The table lists the mean nearest-neighbour distance and maximum zone-centre phonon frequency without LO shift of 11 crystals of space group Fm-3m, calculated with PBE in Quantum ESPRESSO 7.5.

| crystal | mean nearest-neighbour distance (Å) | max. phonon at Γ, no LO shift (cm⁻¹) |
|---|---|---|
| Cs2LiLaCl6 | 2.894 | 262.04 |
| Cs2PbCl6 | 2.854 | 247.67 |
| Li3Sb | 2.833 | 332.23 |
| Cs2PdCl6 | 2.664 | 318.42 |
| Cs2PtCl6 | 2.664 | 317.71 |
| RbKCa2F6 | 2.432 | 456.70 |
| LaH3 | 2.412 | 937.96 |
| Cs2PbF6 | 2.385 | 466.41 |
| Ba2YNbO6 | 2.234 | 773.80 |
| Ba2HfTiO6 | 2.197 | 751.62 |
| HfNiF6 | 2.012 | 648.49 |

Mean nearest-neighbour distance and maximum zone-centre phonon frequency without LO shift are negatively correlated in this set: crystals whose mean nearest-neighbour distance is larger mostly have a lower maximum zone-centre phonon frequency without LO shift. This does not apply to every pair. LaH3 has a larger mean nearest-neighbour distance than HfNiF6 (2.412 Å and 2.012 Å) and nevertheless a higher maximum zone-centre phonon frequency without LO shift (937.96 cm⁻¹ and 648.49 cm⁻¹).